### Volume per atom and density across crystals of space group P4/mmm

Using the unnamed code with PBE, we obtained the volume per atom and density of 17 crystals of space group P4/mmm, listed in the table below. The mean atomic mass is not a result of the calculations. It follows directly from the formula.

```
crystal     volume per atom (Å³)  mean atomic mass (u)  density (g/cm³)
Re                         17.15                 186.2            18.03
ScTa3F                     16.93                 121.4            11.90
NaTiPt2                    17.47                 115.3            10.96
Pt3Se2                     22.83                 148.6            10.81
PdW2Si5                    14.08                  76.8             9.06
Cs2Ta2AlPt                 32.37                 141.6             7.26
La2O                       23.22                  97.9             7.00
Be3ReH                     10.25                  42.9             6.94
Sn                         36.54                 118.7             5.39
AlIn2Sb3                   32.14                 103.7             5.36
BeCd2S2                    19.41                  59.6             5.10
Zn4S                       19.61                  58.7             4.97
MnPdBrF2                   19.22                  55.9             4.83
BeCdF4                     13.82                  32.9             3.95
WTe3Cl2                    47.77                 106.3             3.69
Al3C4                      11.71                  18.4             2.61
Si5Cl                      21.59                  29.3             2.25
```

The density is highest for Re at 18.03 g/cm³ and lowest for Si5Cl at 2.25 g/cm³. Crystals with a higher mean atomic mass mostly have a higher density as well.

Compare WTe3Cl2 and Be3ReH: the mean atomic mass is 106.3 u for WTe3Cl2 and 42.9 u for Be3ReH, while the density is 3.69 g/cm³ and 6.94 g/cm³. Against the tendency, the density of WTe3Cl2 is lower. Despite its heavier atoms, WTe3Cl2 has a lower density than Be3ReH, because each atom in WTe3Cl2 occupies 47.77 Å³ while each atom in Be3ReH occupies 10.25 Å³. The comparison of Sn with PdW2Si5 gives one more exception. With 118.7 u, the mean atomic mass of Sn is higher than the 76.8 u of PdW2Si5, but the density of Sn is lower, 5.39 g/cm³ against 9.06 g/cm³. The lower density of Sn relative to PdW2Si5 comes from the room its atoms take up, 36.54 Å³ per atom versus 14.08 Å³, and this outweighs their higher mass.